We calculated the transverse speed of sound and maximum zone-centre phonon frequency without LO shift of 21 crystals of space group Cm with SevenNet-0 in SevenNet. The table gives the values.

| crystal | transverse speed of sound (km/s) | max. phonon at Γ, no LO shift (cm⁻¹) |
|---|---|---|
| HfSiN2O | 3.2 | 960.5 |
| Sc2TiSiO7 | 4.0 | 948.2 |
| Hf2TiVO8 | 2.8 | 782.4 |
| HfGeSn2O8 | 2.7 | 764.5 |
| Al3Ga4InN8 | 4.2 | 720.0 |
| Ba3Al2SnO8 | 2.8 | 717.5 |
| Hf2Ti3NbN6 | 3.4 | 569.9 |
| Zr2HfTiSi8 | 3.1 | 395.6 |
| Al2CuPt | 1.7 | 350.9 |
| MoAsP | 2.4 | 335.9 |
| Si4Ge5Sn | 2.4 | 335.1 |
| Al2NiCu | 2.3 | 320.7 |
| Ni7PtSiGe7 | 1.8 | 312.2 |
| Ti2Al3Cu | 2.5 | 308.8 |
| AlGaInAs3 | 2.2 | 301.8 |
| Al2Ga3Sb4As | 1.9 | 294.5 |
| Co4Cu | 2.3 | 254.1 |
| Ga5InSb3As3 | 1.9 | 204.5 |
| Zn5Te3Se2 | 1.8 | 188.3 |
| Ni3Sn2Bi2 | 1.4 | 180.2 |
| Sc2Ge2Te5 | 1.8 | 179.4 |

The maximum zone-centre phonon frequency without LO shift and the transverse speed of sound mostly rose together: crystals with a higher maximum zone-centre phonon frequency without LO shift generally showed a higher transverse speed of sound. Comparing Al2CuPt with Co4Cu went against the tendency: the maximum zone-centre phonon frequency without LO shift of Al2CuPt was higher (350.9 cm⁻¹ against 254.1 cm⁻¹), yet its transverse speed of sound was lower (1.7 km/s against 2.3 km/s). Of the crystals in the table, HfSiN2O had the highest maximum zone-centre phonon frequency without LO shift, at 960.5 cm⁻¹, and Sc2Ge2Te5 the lowest maximum zone-centre phonon frequency without LO shift, at 179.4 cm⁻¹. Among the crystals in the table, 5 contain oxygen. Their mean maximum zone-centre phonon frequency without LO shift came to 834.6 cm⁻¹, while the remaining crystals averaged 328.2 cm⁻¹. Although their maximum zone-centre phonon frequency without LO shift was almost equal, at 720.0 cm⁻¹ for Al3Ga4InN8 and 717.5 cm⁻¹ for Ba3Al2SnO8, the transverse speed of sound differed clearly, with 4.2 km/s for Al3Ga4InN8 and 2.8 km/s for Ba3Al2SnO8.